Listed below are 11 films that contain titanium together with their density of states near the Fermi level and work function. Each value is the result of an optB88-vdW calculation performed in SIESTA 5.4.2. The atomic positions and cell parameters were fixed at the result of a preceding relaxation with PBEsol.

```
crystal          crystal structure                     film  DOS within 0.2 eV of the Fermi level (states/eV per atom)  work function (eV)
Zr2HfTi3N6(100)               C2/m                    9.3 Å                                                        0.4               2.744
HfTiSi4(110)                  F222                    4.2 Å                                                        0.4               3.509
TiCu6Sn(001)                     –  10 Å, Ti at the surface                                                        0.7               3.655
Ti2SiGe(010)                 P-6m2                    5.2 Å                                                        0.9               3.712
TiGe2(100)                    Fddd                    3.8 Å                                                        0.6               3.981
Ti2Ni2SiGe(100)             Pmn2_1                    7.3 Å                                                        1.0               4.333
TiNbRu2(110)               Heusler                    6.6 Å                                                        0.7               4.345
Ti2Ni2GeSn(110)                  –   8 Å, Sn at the surface                                                        0.6               4.450
TiNiGe2(100)                Pmn2_1                    3.9 Å                                                        0.6               4.457
TiPdSi2(010)                Pmc2_1                    9.5 Å                                                        0.5               4.672
TiCrO4(100)                   Cmmm                   12.7 Å                                                        0.4               6.438
```

No clear relation between the density of states near the Fermi level and the work function can be seen in this table. At the two ends of the range in work function are Zr2HfTi3N6(100), with 2.744 eV, and TiCrO4(100), with 6.438 eV.